**Data on crystals of space group R-3m that contain nitrogen: elastic constant C11, minimum optical phonon frequency and Young's modulus**

Calculated with PET-MAD-S 1.6+D3(BJ) in UPET, the elastic constant C11, minimum optical phonon frequency and Young's modulus of 13 crystals of space group R-3m that contain nitrogen are set out below.

| crystal | C11 (GPa) | min. optical phonon at Γ (cm⁻¹) | Young's modulus (GPa) |
|---|---|---|---|
| SiGe5N8 | 543.67 | 158.0 | 446 |
| Sc2Al2InN5 | 450.42 | 108.2 | 385 |
| V3Al3N8 | 401.36 | -173.2 | 326 |
| YAlN2 | 353.14 | 184.1 | 285 |
| MgGeN2 | 489.21 | 230.8 | 392 |
| Zr3Si3N8 | 346.60 | 146.2 | 221 |
| YSc2Al2N5 | 415.17 | 107.0 | 357 |
| Hf3Si3N8 | 371.27 | 122.8 | 233 |
| Sc2Al2GaN5 | 490.35 | 113.9 | 416 |
| ZnGeN2 | 459.87 | 108.0 | 286 |
| ScInN2 | 396.39 | 160.4 | 299 |
| ScAl2InN4 | 462.33 | 127.2 | 387 |
| YSc2InN4 | 363.66 | 104.5 | 305 |

There is a general tendency for a higher Young's modulus to be accompanied by a higher elastic constant C11. The tendency does not hold for V3Al3N8 and ZnGeN2. Here the crystal with the higher Young's modulus, V3Al3N8 (326 GPa against 286 GPa), has the lower elastic constant C11 (401.36 GPa against 459.87 GPa). For the 3 crystals that contain germanium, the elastic constant C11 averages 497.58 GPa. The remaining entries average 405.07 GPa. A nearly identical Young's modulus need not mean a similar elastic constant C11, as YAlN2 (285 GPa, 353.14 GPa) and ZnGeN2 (286 GPa, 459.87 GPa) show.

Imaginary phonon frequencies are recorded in the table as negative numbers. Any such value means that the structure is not stable in this form.